# Calculated electron affinity, ionisation energy and band gap of single layers

All values in the table were calculated with PBEsol in Quantum ESPRESSO 7.5 and give the electron affinity, ionisation energy and band gap of 10 single layers. Structural relaxation was carried out beforehand with PBE+D3(BJ).

```
crystal  electron affinity (eV)  ionisation energy (eV)  band gap (eV)
TaVO5                     6.739                     8.6            1.9
SI2O6                     5.312                     7.4            2.1
ZrNCl                     4.815                     6.7            1.9
HfNCl                     4.315                     6.7            2.4
ZrSnS4                    6.335                     6.5            0.2
PtSe2                     4.364                     5.7            1.3
PtSnSe4                   4.684                     5.4            0.8
TiS3                      5.185                     5.4            0.2
MoSe2                     3.776                     5.3            1.6
WSe2                      3.486                     5.1            1.6
```

Crystals with a higher ionisation energy tend to have a larger electron affinity. One exception is HfNCl, whose ionisation energy (6.7 eV) is higher than that of TiS3 (5.4 eV) while its electron affinity (4.315 eV) is smaller than that of TiS3 (5.185 eV). TaVO5 has the highest ionisation energy in the table (8.6 eV), and WSe2 has the lowest ionisation energy (5.1 eV).